Here we have 12 single layers. For each one, the minimum direct gap, electron affinity, mean nearest-neighbour distance and energy above the bulk were calculated with HSE06+D3 in VASP.

```
crystal	minimum direct gap (eV)	electron affinity (eV)	mean nearest-neighbour distance (Å)	energy above the bulk (J/m²)
MgCl2	7.5	1.72	2.5012	0.15
SiTe2	2.2	3.39	2.5086	0.17
Al2Se5	2.6	3.62	2.4047	0.19
CaCl2O4	5.0	0.86	1.6815	0.19
Mg2Al2Se5	2.3	3.11	2.4516	0.19
Ga2Se5	2.5	3.65	2.4181	0.19
InS	2.7	4.23	2.5183	0.19
MgPSe3	3.1	3.49	2.2957	0.20
HfSe2	2.3	4.80	2.6634	0.22
Bi2Te3	1.7	4.35	3.0822	0.23
ZrS3	2.0	4.56	2.3219	0.26
PdPt3S8	2.2	4.92	2.3692	0.30
```

PdPt3S8 has the highest energy above the bulk here, 0.30 J/m². MgCl2 has the lowest, 0.15 J/m². Now compare the energy above the bulk with the electron affinity. Crystals whose energy above the bulk is higher mostly have a larger electron affinity too. This is a tendency, not a strict rule.

Compare CaCl2O4 with SiTe2. The energy above the bulk is 0.19 J/m² for CaCl2O4 and 0.17 J/m² for SiTe2. The electron affinity is 0.86 eV for CaCl2O4 and 3.39 eV for SiTe2. So here the trend breaks, since the electron affinity of CaCl2O4 is smaller. 3 of the crystals contain sulfur. Their average energy above the bulk comes to 0.25 J/m². The other crystals average 0.19 J/m².